Below are effective hole mass and band gap of 12 crystals that contain oxygen. They come from r2SCAN calculations run in GPAW. The formula of each crystal fixes its mean atomic mass. The calculations play no part in it.

| crystal | hole mass (mₑ) | band gap (eV) | mean atomic mass (u) |
|---|---|---|---|
| Zn2As2O7 (C2/m) | 1.6 | 2.7 | 35.69 |
| Na3Ta2NbB2O12 (Amm2) | 2.0 | 2.9 | 36.87 |
| BaZrAl2O6 (I-42m) | 1.0 | 3.4 | 37.85 |
| ZrGeO4 (Pmn2_1) | 1.8 | 2.6 | 37.98 |
| LuBO3 (R-3c) | 1.3 | 5.7 | 46.76 |
| ZrTiSn2O6 (Fm-3m) | 0.4 | 2.1 | 47.25 |
| ZrHf2GeO8 (Cmmm) | 2.1 | 3.0 | 54.07 |
| VAg3O4 (C2/c) | 1.2 | 1.1 | 54.82 |
| CaHf2SnO6 (Amm2) | 1.6 | 3.7 | 61.18 |
| SrHfO3 (I4/mcm) | 2.1 | 4.7 | 62.82 |
| SrNiWPbO6 (F-43m) | 0.7 | 2.6 | 63.33 |
| Cs2O (R-3m) | 2.4 | 1.3 | 93.94 |

The largest effective hole mass belongs to Cs2O. The smallest belongs to ZrTiSn2O6. Between the mean atomic mass and the effective hole mass, this table shows no clear connection. For the 3 crystals that contain hafnium, the mean effective hole mass is 1.9 mₑ. For the rest it is 1.4 mₑ.